### Computed minimum optical phonon frequency, maximum zone-centre phonon frequency without LO shift and volume per atom of crystals that contain tungsten

Listed here are 9 crystals that contain tungsten with their minimum optical phonon frequency, maximum zone-centre phonon frequency without LO shift and volume per atom. These are calculated values, obtained with PBE in VASP 6.6.1, not measurements.

| crystal | structure | min. optical phonon at Γ (cm⁻¹) | max. phonon at Γ, no LO shift (cm⁻¹) | volume per atom (Å³) |
|---|---|---|---|---|
| Ni2W | I4/mmm | 135 | 251.49 | 12.5 |
| WSeO2 | P4/mmm | -195 | 589.45 | 18.4 |
| CoNiW2 | Pmmm | 81 | 243.63 | 13.3 |
| TiAl2W | P4/mmm | 110 | 306.11 | 15.8 |
| RuW2 | P-3m1 | 89 | 176.05 | 15.5 |
| Ta2WSi6 | C222 | 122 | 418.22 | 14.3 |
| WO3 | R-3c | -270 | 1034.94 | 14.0 |
| RhW | P4/mmm | 134 | 176.47 | 14.9 |
| WGe2 | I4/mmm | 163 | 260.67 | 15.5 |

Knowing the volume per atom of a crystal here tells one little about its maximum zone-centre phonon frequency without LO shift. Of the crystals listed, WSeO2 has the largest volume per atom, at 18.4 Å³, and Ni2W has the smallest volume per atom, at 12.5 Å³. Where the table below lists a negative phonon frequency, read it as an imaginary frequency. The structure in that row is therefore not stable in this form.